For 10 films with (110) faces that contain arsenic, the mean nearest-neighbour distance, electron affinity and band gap were calculated with PBEsol using GPAW, and the results are collected below.

```
crystal,crystal structure,film,mean nearest-neighbour distance (Å),electron affinity (eV),band gap (eV)
AlAs(110),zinc blende,6.0 Å,2.449,5.149,0.23
BAs(110),zinc blende,10.1 Å,2.037,4.847,0.31
LiAsSe2(110),C2/m,5.4 Å,2.446,4.762,0.40
In2AsP(110),I-42d,6.3 Å,2.554,4.637,0.42
CdSnAs2(110),I-42d,8.7 Å,2.594,4.354,0.58
YAsO4(110),I4_1/amd,7.5 Å,1.806,4.131,3.47
GaAlAs2(110),Pmn2_1,10.8 Å,2.485,3.997,0.95
AlGa2As3(110),Cmc2_1,11.8 Å,2.435,3.909,1.23
In2SbAs(110),–,"9 Å, Sb at the surface",2.647,3.864,0.61
GaAs(110),zinc blende,4.0 Å,2.410,3.729,1.53
```

Across the table, a larger electron affinity generally occurs with a smaller band gap. YAsO4(110) runs against this trend: its electron affinity is larger than that of In2SbAs(110) (4.131 eV against 3.864 eV), yet its band gap is larger (3.47 eV against 0.61 eV). Of all entries, AlAs(110) has the largest electron affinity, at 5.149 eV, and GaAs(110) the smallest electron affinity, at 3.729 eV. The 3 crystals that contain gallium have a mean electron affinity of 3.878 eV, the others one of 4.535 eV.